This table gives calculated band gap and electron affinity of 9 sheets that contain iodine. The calculations were done with PBE in Quantum ESPRESSO 7.5. Structure relaxation had been done beforehand with PBEsol.

```
crystal	band gap (eV)	electron affinity (eV)
GeSnPI	1.1	4.041
Ge2IBr3	2.1	3.984
SnI2	2.0	3.744
PbI2	2.5	3.741
CdI2	2.5	3.739
GeI2	2.1	3.640
TlI	2.6	2.455
KI	4.1	1.645
RbI	4.0	1.600
```

- The electron affinity ranges from 1.600 eV for RbI to 4.041 eV for GeSnPI.
- Crystals with larger band gaps mostly have smaller electron affinities.
- Compare PbI2 and GeI2. With 2.5 eV, the band gap of PbI2 is larger than the 2.1 eV of GeI2, yet its electron affinity, 3.741 eV, is larger than 3.640 eV.